Calculations with PBE in VASP give the distance to the site's neighbours and change in volume per atom of the 13 point defects in crystals that contain zirconium shown in the table.

```
crystal	crystal structure	defect	mean distance to neighbours (Å)	change in volume (%)
ZrV2	cubic Laves	25% Ti	3.020	-2.2
ZrAl3	I4/mmm	16.7% Ga	2.946	-0.2
Zr4Co7Ge6	Im-3m	12.5% Hf	2.802	-0.2
ZrFe2PbO6	R3	Ca-doped, cell of 40 atoms	2.420	-1.1
ZrHfC2	P4/mmm	12.5% O	2.369	-0.8
ZrHf2CN	R3m	O-doped, cell of 35 atoms	2.335	-0.1
ZrN	rock salt	6.25% Nb	2.299	-0.7
Zr3HfO8	Amm2	Lu-doped, cell of 24 atoms	2.255	1.3
ZrHfO4	Pc	12.5% F	2.239	1.5
ZrSi5N8	I-4	Bi-doped, cell of 28 atoms	2.232	4.4
ZrAlN2	P-3m1	5.56% C	2.207	0.8
ZrHfTi2O8	Imm2	Sb-doped, cell of 36 atoms	2.092	1.7
ZrAlB4	Pmmm	O-doped, cell of 24 atoms	1.813	3.0
```

The change in volume per atom ranges from -2.2 % for ZrV2 with 25% Ti to 4.4 % for Bi-doped ZrSi5N8. Crystals with a larger change in volume per atom tend to have a smaller distance to the site's neighbours. The trend does not hold for every pair. ZrAl3 with 16.7% Ga has the larger change in volume per atom (-0.2 % against -0.8 %), yet its distance to the site's neighbours is larger than that of ZrHfC2 with 12.5% O (2.946 Å against 2.369 Å).